For this table we took 10 crystals of two elements and ran PBE calculations in GPAW to get their mean nearest-neighbour distance and minimum optical phonon frequency.

| crystal | structure | mean nearest-neighbour distance (Å) | min. optical phonon at Γ (cm⁻¹) |
|---|---|---|---|
| AlIn3 | Cu3Au type | 3.28 | 48 |
| SrAu2 | P6/mmm | 2.99 | 47 |
| OsSi | P2_13 | 2.39 | 121 |
| HfW | Cmmm | 2.87 | 87 |
| TaNb | Cmmm | 2.87 | 112 |
| SiS2 | I-42d | 2.16 | 109 |
| V2Ni | antifluorite | 2.42 | 216 |
| TiMo | Cmmm | 2.68 | 164 |
| Zr2Au | I4/mmm | 3.00 | 88 |
| RbCl | P6_3/mmc | 3.27 | 42 |

Of all the crystals, V2Ni had the highest minimum optical phonon frequency, 216 cm⁻¹, and RbCl had the lowest minimum optical phonon frequency, 42 cm⁻¹. We saw minimum optical phonon frequency run against mean nearest-neighbour distance in the main, so that a larger mean nearest-neighbour distance usually went with a lower minimum optical phonon frequency. An exception we marked was TiMo. Its mean nearest-neighbour distance of 2.68 Å was larger than the 2.16 Å of SiS2, but its minimum optical phonon frequency of 164 cm⁻¹ came out higher than the 109 cm⁻¹ of SiS2. OsSi had a mean nearest-neighbour distance of 2.39 Å and V2Ni one of 2.42 Å, nearly equal, yet the minimum optical phonon frequency of OsSi was 121 cm⁻¹ and that of V2Ni was 216 cm⁻¹.